The gap between filled and empty levels and maximum atomic spin moment of 14 point defects in crystals that contain copper were obtained from r2SCAN+rVV10 calculations performed with the unnamed plane-wave code and are collected in the table. Structural relaxation had been performed with r2SCAN before the calculations reported here.

```
crystal,crystal structure,defect,gap between filled and empty levels (eV),max. spin moment of an atom (μB)
CuSbS2,Pnma,"V-doped, cell of 32 atoms",0.000,1.98
CuScO2,P6_3/mmc,"far pair of P dopants, cell of 32 atoms",0.000,0.24
AlCuO2,P6_3/mmc,"As-doped, cell of 32 atoms",0.000,0.21
Cu2ZnSnS4,I-42m,"Nb-doped, cell of 32 atoms",0.000,0.64
Na2Cu2TeO6,C2/m,"Na vacancy, cell of 32 atoms",0.000,0.68
InCuSe2,I-42d,12.5% Fe,0.000,2.90
Li2CuWMoO8,P1,"Li vacancy (site 1 of 2), cell of 25 atoms",0.020,0.71
Cu2ZnSnSe4,I-4,20% Cr,0.139,2.89
Cu3PSe4,Pmn2_1,"Co-doped, cell of 32 atoms",0.196,1.86
Cu2WP2Cl2,–,"Cl vacancy, sheet, cell of 27 atoms",0.250,0.33
ZnCu2GeS4,I-42m,5% Cl,0.322,0.20
CuPbAsO4,P-1,"O interstitial, cell of 29 atoms",0.485,0.60
CuPN2,I-42d,"Fe-doped, cell of 32 atoms",0.614,2.56
Cu2GeO4,I4_1/amd,"Ag-doped, cell of 28 atoms",0.855,0.69
```

Within this table, the maximum atomic spin moment shows no recognisable trend with the gap between filled and empty levels.